# Effective electron mass and band gap across crystals of space group I-4m2

The rows hold 12 crystals of space group I-4m2. Their effective electron mass and band gap are calculated values, obtained with r2SCAN in VASP 6.6.1. Mean atomic mass comes from the formula alone, not from the calculations.

| crystal | mean atomic mass (u) | electron mass (mₑ) | band gap (eV) |
|---|---|---|---|
| KAlF4 | 24 | 0.58 | 7.51 |
| KGaF4 | 31 | 0.66 | 6.14 |
| KInF4 | 38 | 0.72 | 4.85 |
| ZrHfO4 | 56 | 0.68 | 4.62 |
| BaSrCu4O4 | 54 | 0.39 | 1.97 |
| Sc3Ge2N3O4 | 32 | 0.95 | 1.68 |
| NbSi2BiO8 | 41 | 1.56 | 1.21 |
| HfGeSn2O8 | 51 | 0.21 | 1.17 |
| Al2BAsP2 | 34 | 0.34 | 1.01 |
| AlIn2N3 | 50 | 0.12 | 0.87 |
| NaLiBi2Te4 | 120 | 0.07 | 0.56 |
| AlIn4As5 | 86 | 0.04 | 0.48 |

The effective electron mass of NbSi2BiO8 is the largest here, at 1.56 mₑ. That of AlIn4As5 is the smallest, at 0.04 mₑ. Sort the rows by band gap, and the effective electron mass mostly rises along with it. KAlF4 and NbSi2BiO8 go against this. KAlF4 has the larger band gap (7.51 eV against 1.21 eV) but the smaller effective electron mass (0.58 mₑ against 1.56 mₑ). The crystals that contain oxygen, 5 of them, have a mean effective electron mass of 0.76 mₑ. For those that do not, it is 0.36 mₑ.